## Crystals of space group P3m1: minimum direct gaps

Using LDA in ABINIT, the minimum direct gaps were calculated for 10 crystals of space group P3m1, and these values make up the table below. Before these calculations, the structures of the crystals had been relaxed with a different method, PBEsol. While the other values come from the calculations, the mean atomic mass is fixed by the formula of each crystal.

```
crystal    mean atomic mass (u)  minimum direct gap (eV)
ScAl4BN6                     21                    2.315
Al2InBN4                     29                    1.280
B2AsP                        32                    2.421
Al2AsP                       40                    1.814
Al2GaAsP2                    43                    1.513
GaInBP3                      48                    0.213
Ga3AsP2                      58                    1.047
Ga2AsP                       61                    0.746
Ca2BiCl                      81                    0.882
MgCdTeSe                     86                    0.640
```

The minimum direct gap ranges from 0.213 eV for GaInBP3, which has the smallest minimum direct gap, up to 2.421 eV for B2AsP, which has the largest minimum direct gap. The minimum direct gap and the mean atomic mass appear to be inversely linked, since a larger minimum direct gap generally comes with a lower mean atomic mass in this set. Ca2BiCl does not follow this trend, however: its minimum direct gap is larger than that of GaInBP3 (0.882 eV against 0.213 eV), yet its mean atomic mass, 81 u, is higher than the 48 u of GaInBP3. The same kind of deviation also appears for Al2AsP and Al2InBN4. Although Al2AsP has the larger minimum direct gap, with 1.814 eV compared to 1.280 eV for Al2InBN4, its mean atomic mass is higher, at 40 u against 29 u. Among the 4 crystals that contain aluminium, the minimum direct gap averages 1.730 eV, whereas the other crystals average 0.991 eV. In the series B2AsP 2.421 eV, Al2AsP 1.814 eV, Ga2AsP 0.746 eV, only one element changes as it moves down a group of the periodic table, and the minimum direct gap falls at each step.